PET-MAD-S 1.6 calculations in UPET 0.3.1 give the shear modulus and transverse speed of sound of the 15 crystals that contain niobium listed here. Unlike the other columns, the mean atomic mass comes from the formula alone.

\begin{tabular}{lrrrr}
\hline
crystal & structure & mean atomic mass (u) & shear modulus (GPa) & transverse speed of sound (km/s) \\
\hline
TiNb3N4 & Imm2 & 47.8 & 214.36 & 5.354 \\
Nb5MoN6 & P-31m & 53.7 & 208.11 & 5.003 \\
Ta2Nb2CN3 & P3m1 & 75.2 & 192.10 & 4.125 \\
Hf3Nb5C8 & Amm2 & 68.5 & 182.10 & 4.312 \\
Ta3NbC4 & Cmmm & 85.5 & 136.10 & 3.268 \\
NbW3 & Fm-3m & 161.1 & 101.13 & 2.493 \\
Nb4CN2 & I4/mmm & 58.8 & 100.98 & 3.562 \\
NbWMo2 & Cmm2 & 117.2 & 88.03 & 2.720 \\
Nb2GeSe & Imm2 & 84.4 & 87.79 & 3.327 \\
TaNbRu6 & P4/mmm & 110.0 & 85.98 & 2.617 \\
Nb4P4Se3S & C2 & 63.7 & 66.97 & 3.291 \\
TaNbSi2 & P4/mmm & 82.5 & 57.12 & 2.639 \\
Li2NbVO6 & R3 & 25.4 & 49.12 & 3.421 \\
Ta2NbRu4W & P4mm & 130.4 & 46.81 & 1.834 \\
NbCu & Cmcm & 78.2 & 43.04 & 2.216 \\
\hline
\end{tabular}

Crystals with a higher transverse speed of sound mostly have a higher shear modulus as well. One exception is Li2NbVO6. Its transverse speed of sound is higher than that of NbW3, 3.421 km/s against 2.493 km/s, but its shear modulus is lower, 49.12 GPa against 101.13 GPa.